Volume per atom, Drude plasma energy and lattice parameter c of crystals of space group P-3m1 that contain carbon

We report the volume per atom, Drude plasma energy and lattice parameter c of 9 crystals of space group P-3m1 that contain carbon. The values were obtained from PBE calculations in VASP.

```
crystal   volume per atom (Å³)  Drude plasma energy (eV)  c (Å)
Zr2HfC3                  12.89                       3.2   8.12
Zr2TaC3                  12.38                       5.0   8.03
Zr2TiC3                  12.12                       3.3   7.93
HfNb2CN2                 11.30                       7.0   7.75
TiTa2C3                  10.91                       6.6   7.66
Nb2VCN2                  10.32                       6.3   7.51
TaMoC2                   11.15                       4.9   5.69
HfNbC2                   12.62                       4.5   5.65
HfTaC2                   12.50                       4.9   5.63
```

Of all crystals listed, HfNb2CN2 has the highest Drude plasma energy (7.0 eV), while Zr2HfC3 has the lowest Drude plasma energy (3.2 eV). In most cases, the crystals with the larger volume per atom have the lower Drude plasma energy.

The tendency does not hold for HfNb2CN2 and Nb2VCN2. Although HfNb2CN2 has a larger volume per atom, 11.30 Å³ compared with 10.32 Å³, its Drude plasma energy of 7.0 eV is higher than the 6.3 eV of Nb2VCN2. The same kind of deviation occurs for HfTaC2 and Zr2TiC3. HfTaC2 shows the larger volume per atom of the two, 12.50 Å³ compared with 12.12 Å³. Its Drude plasma energy is still higher than that of Zr2TiC3, 4.9 eV compared with 3.3 eV. The 3 crystals that contain zirconium have a mean Drude plasma energy of 3.8 eV, compared with 5.7 eV for the others.